Listed below are 13 crystals of three elements together with their maximum zone-centre phonon frequency without LO shift, mean nearest-neighbour distance and elastic constant C12, as calculated with MACE-MPA-0 using MACE 0.3.16.

```
crystal    structure  max. phonon at Γ, no LO shift (cm⁻¹)  mean nearest-neighbour distance (Å)  C12 (GPa)
Ta2Al3C4    P6_3/mmc                                 836.6                                2.043        188
SrTiO3           R3m                                 545.9                                2.052         86
NbAlN           P31m                                 508.3                                2.058        206
MgZn4S5        I-4m2                                 372.4                                2.372         29
Mg2HgS3       P6_3mc                                 362.1                                2.489         46
AlIn2As3       I-4m2                                 318.9                                2.586         27
AlCoMo2        F-43m                                 300.2                                2.626        196
Nb6As5P        P-62m                                 274.4                                2.584         81
Ti2NiRh       P4/mmm                                 261.0                                2.631        127
CoNi3Pd4         R3m                                 259.7                                2.579        128
AlOs2Mo      Heusler                                 257.7                                2.643        327
Co3Cu2Ru        P3m1                                 243.0                                2.510        149
Ta3Nb3Sn2        R32                                 141.2                                2.729        109
```

The values in the table reveal no clear connection between maximum zone-centre phonon frequency without LO shift and elastic constant C12. Splitting the table by whether the crystals contain aluminium gives a mean elastic constant C12 of 189 GPa for those 5 and 94 GPa for the rest. Ti2NiRh and AlOs2Mo differ little in maximum zone-centre phonon frequency without LO shift (261.0 cm⁻¹ and 257.7 cm⁻¹) but markedly in elastic constant C12 (127 GPa and 327 GPa). Among these crystals, AlOs2Mo has the highest elastic constant C12, at 327 GPa, and AlIn2As3 the lowest, at 27 GPa.